# Crystals that contain nitrogen: quasiparticle mass enhancement, Sommerfeld coefficient and maximum instantaneous d-shell moment

This brief covers 8 crystals that contain nitrogen. Their quasiparticle mass enhancement, Sommerfeld coefficient and maximum instantaneous d-shell moment, as listed in the table, were calculated with PBEsol+DMFT in w2dynamics. All calculations start from geometries previously relaxed with r2SCAN. The DMFT results are for the paramagnetic state at 600 K.

\begin{tabular}{lrrrr}
\hline
crystal & structure & mass enhancement & Sommerfeld coefficient γ (mJ/(K²·mol of atoms)) & max. instantaneous moment of a d shell (μB) \\
\hline
Zr2TiTaN2 & Amm2 & 1.04 & 1.0 & 1.499 \\
ZrHf2TiN2 & Amm2 & 1.05 & 1.2 & 1.493 \\
Nb4AlSiN2 & P-6m2 & 1.09 & 0.8 & 1.693 \\
Ti3CN2 & Immm & 1.14 & 1.0 & 1.449 \\
Ta2VN3 & Amm2 & 1.16 & 0.2 & 1.672 \\
HfTi2NbN4 & P4/mmm & 1.17 & 1.1 & 1.596 \\
HfTaVN3 & P-6 & 1.18 & 0.9 & 1.715 \\
ZrHf2VN4 & P3m1 & 1.30 & 1.9 & 1.804 \\
\hline
\end{tabular}

The largest quasiparticle mass enhancement in the table belongs to ZrHf2VN4 (1.30). The smallest belongs to Zr2TiTaN2 (1.04). Maximum instantaneous d-shell moment and quasiparticle mass enhancement broadly go together in this set, with a larger maximum instantaneous d-shell moment usually matched by a larger quasiparticle mass enhancement. Zr2TiTaN2 and Ti3CN2 run against this tendency. The maximum instantaneous d-shell moment of Zr2TiTaN2 is larger (1.499 μB against 1.449 μB), yet its quasiparticle mass enhancement is smaller (1.04 against 1.14). Nb4AlSiN2 and HfTi2NbN4 also do not follow the trend. The maximum instantaneous d-shell moment is larger for Nb4AlSiN2 (1.693 μB) than for HfTi2NbN4 (1.596 μB), while the quasiparticle mass enhancement of Nb4AlSiN2 (1.09) is smaller than that of HfTi2NbN4 (1.17). For the 3 crystals that contain vanadium, the quasiparticle mass enhancement averages 1.21. The remaining crystals average 1.10.